Computed electron affinity and band gap across films with (001) faces

Here are calculated values for 6 films with (001) faces, covering electron affinity and band gap, obtained with LDA using VASP. The crystal structures were relaxed beforehand with HSE06.

```
crystal        crystal structure    film  electron affinity (eV)  band gap (eV)
GeN2(001)                   Pa-3   9.4 Å                    4.07            1.3
Ca2PN3(001)                 Cmce  16.8 Å                    1.92            2.5
RhSbS(001)                 P2_13   6.0 Å                    4.77            0.3
Sr5TeSe4(001)               I4/m  12.6 Å                    2.76            2.0
TlCl(001)              rock salt  12.7 Å                    3.00            2.8
Bi2SO2(001)                 Pnnm   9.5 Å                    4.54            0.4
```

There is a general tendency for the electron affinity to be smaller where the band gap is larger, with some exceptions. One pair that goes against the trend is TlCl(001) and Ca2PN3(001). The band gap is 2.8 eV for TlCl(001) and 2.5 eV for Ca2PN3(001), while the electron affinity is 3.00 eV and 1.92 eV, so the electron affinity of TlCl(001) is larger despite its larger band gap. Of all the entries, TlCl(001) shows the largest band gap (2.8 eV) and RhSbS(001) the smallest (0.3 eV).